Listed below are the elastic constant C33, elastic constant C13 and minimum optical phonon frequency of 12 crystals of space group R-3m. All values were calculated with PET-OMat-S in UPET 0.3.1.

| crystal | C33 (GPa) | C13 (GPa) | min. optical phonon at Γ (cm⁻¹) |
|---|---|---|---|
| MnAl2CoPt4 | 264.73 | 125 | 31 |
| TiNbAl2Co4 | 330.63 | 105 | 150 |
| Li6LaSc | 28.82 | 16 | 35 |
| HfFe3 | 150.92 | 73 | 58 |
| TiNbAl2Ni4 | 272.56 | 124 | 82 |
| MnAl2FePt4 | 258.00 | 131 | -27 |
| HfTa2Nb2N5 | 304.65 | 262 | 70 |
| Ag6Au7 | 153.16 | 77 | 10 |
| Sc3N2 | 224.62 | 37 | 135 |
| Ga2TeN | 41.31 | 48 | -283 |
| GaTlCo4Re2 | 188.04 | 124 | 84 |
| Fe4Ni3 | 335.17 | 100 | -32 |

In the table, the highest minimum optical phonon frequency belongs to TiNbAl2Co4 (150 cm⁻¹) and the lowest minimum optical phonon frequency to Ga2TeN (-283 cm⁻¹). No clear relation between minimum optical phonon frequency and elastic constant C33 appears in these data. The mean minimum optical phonon frequency is 101 cm⁻¹ for the 3 crystals that contain niobium and 1 cm⁻¹ for the others. Imaginary frequencies are listed as negative values. Their presence shows that the structure is unstable in the given form.